Computed elastic constant C13, elastic constant C44 and density of crystals that contain cobalt

The table below lists elastic constant C13, elastic constant C44 and density for 15 crystals that contain cobalt. These are calculated values, obtained with MACE-MPA-0 using MACE 0.3.16.

```json
[
  {"crystal": "Fe2Co3Pt3", "structure": "R3m", "C13 (GPa)": 115.88, "C44 (GPa)": 47, "density (g/cm³)": 13.5},
  {"crystal": "ZnCo3Au3Pd", "structure": "P4mm", "C13 (GPa)": 132.41, "C44 (GPa)": 77, "density (g/cm³)": 13.3},
  {"crystal": "Ta2NbCo9", "structure": "R3m", "C13 (GPa)": 144.79, "C44 (GPa)": 86, "density (g/cm³)": 11.2},
  {"crystal": "Co2NiPd", "structure": "R-3m", "C13 (GPa)": 108.03, "C44 (GPa)": 63, "density (g/cm³)": 9.6},
  {"crystal": "ZnCo2Sn", "structure": "P4/mmm", "C13 (GPa)": 120.90, "C44 (GPa)": 79, "density (g/cm³)": 9.3},
  {"crystal": "TiNb2Co7Mo3", "structure": "R3m", "C13 (GPa)": 128.14, "C44 (GPa)": 67, "density (g/cm³)": 9.1},
  {"crystal": "CrFe2CoNi8", "structure": "P4/mmm", "C13 (GPa)": 151.57, "C44 (GPa)": 134, "density (g/cm³)": 8.6},
  {"crystal": "Nb3Co3SiGe2", "structure": "P-6", "C13 (GPa)": 178.52, "C44 (GPa)": 132, "density (g/cm³)": 8.3},
  {"crystal": "Mn3Co3Sb2As", "structure": "P-62m", "C13 (GPa)": 81.03, "C44 (GPa)": 47, "density (g/cm³)": 8.3},
  {"crystal": "Mn3Ga2Co6Si", "structure": "P-3m1", "C13 (GPa)": 81.97, "C44 (GPa)": 85, "density (g/cm³)": 8.2},
  {"crystal": "NdCoAuSi3", "structure": "P-6m2", "C13 (GPa)": 83.65, "C44 (GPa)": 13, "density (g/cm³)": 8.0},
  {"crystal": "VCoCu", "structure": "I4mm", "C13 (GPa)": 127.88, "C44 (GPa)": 96, "density (g/cm³)": 8.0},
  {"crystal": "Fe2Co2N", "structure": "P4/mmm", "C13 (GPa)": 159.11, "C44 (GPa)": 92, "density (g/cm³)": 7.7},
  {"crystal": "AlCoCu", "structure": "I4mm", "C13 (GPa)": 131.50, "C44 (GPa)": 113, "density (g/cm³)": 7.0},
  {"crystal": "CoNiSi2Sb2", "structure": "R3m", "C13 (GPa)": 107.50, "C44 (GPa)": 41, "density (g/cm³)": 6.8}
]
```

In this table there is no clear relation between the elastic constant C44 and the density. If you take only the 4 crystals that contain silicon, their mean density is 7.8 g/cm³. For the others it is 9.6 g/cm³.

Looking at the density, the range runs from 6.8 g/cm³ for CoNiSi2Sb2 up to 13.5 g/cm³ for Fe2Co3Pt3. The elastic constant C44 is almost identical for Ta2NbCo9 (86 GPa) and Mn3Ga2Co6Si (85 GPa), while the density is quite different: 11.2 g/cm³ against 8.2 g/cm³.